### Summary of density of states near the Fermi level and work function for films with (110) faces

The following table summarises density of states near the Fermi level and work function for 8 films with (110) faces. The values were computed in VASP 6.6.1 at the PBEsol level.

| crystal | crystal structure | film | DOS within 0.2 eV of the Fermi level (states/eV per atom) | work function (eV) |
|---|---|---|---|---|
| RhO2(110) | rutile | 9.5 Å | 0.8 | 6.5 |
| Al4Co2NiPt(110) | P4/mmm | 4.0 Å | 1.0 | 4.9 |
| Pt2SiGe(110) | P4mm | 4.9 Å | 0.2 | 4.9 |
| TaRe2(110) | I4/mmm | 11.1 Å | 0.9 | 4.8 |
| Mn2FeCoPd2Si2(110) | – | 8 Å, Co at the surface | 0.6 | 4.8 |
| GaInPt(110) | half-Heusler | 8.7 Å | 0.4 | 4.4 |
| Hf2Al3Co5(110) | – | 10 Å, Hf at the surface | 0.8 | 4.2 |
| Ti4CN3(110) | P4/mmm | 4.2 Å | 0.5 | 2.9 |

Of the crystals listed, RhO2(110) has the largest work function, at 6.5 eV, and Ti4CN3(110) the smallest, at 2.9 eV. No clear relation between the density of states near the Fermi level and the work function is found in this table.